Here I collect 10 tin-doped crystals that contain silicon together with their substitution energy and density of states near the Fermi level. All values come from my own PBE calculations in the unnamed plane-wave code.

| crystal | crystal structure | defect | substitution energy (eV) | DOS within 0.4 eV of the Fermi level (states/eV per atom) |
|---|---|---|---|---|
| NiSi | Pnma | Sn-doped, cell of 32 atoms | 1.3 | 0.30 |
| SiGe6C | P3m1 | Sn-doped, cell of 32 atoms | 0.7 | 0.12 |
| W3MoSi8 | C2/m | Sn-doped, cell of 36 atoms | 2.2 | 0.15 |
| SrAl2GaSi | P-3m1 | Sn-doped, cell of 40 atoms | −0.1 | 0.32 |
| ZrSi2 | Cmcm | Sn-doped, +1.2% biaxial strain in the (001) plane, cell of 30 atoms | 0.6 | 0.26 |
| Ti3WSi8 | Amm2 | Sn-doped, cell of 48 atoms | 1.5 | 0.42 |
| TiSi2 | Fddd | Sn-doped, +2.4% biaxial strain in the (001) plane, cell of 36 atoms | 1.1 | 0.37 |
| Ti3VSi2Ge2 | Pmmm | Sn-doped, cell of 32 atoms | 1.0 | 0.70 |
| CoNi3Si8 | Pmmm | Sn-doped, cell of 24 atoms | 1.4 | 0.23 |
| SiGe | Iba2 | Sn-doped, cell of 32 atoms | 0.3 | 0.16 |

Of the crystals in the table, Sn-doped W3MoSi8 has the highest substitution energy (2.2 eV) and Sn-doped SrAl2GaSi the lowest (−0.1 eV). In this set, the density of states near the Fermi level and the substitution energy appear to vary independently of each other. For the defect energies, atoms are exchanged with the pure elements, and the defects are neutral.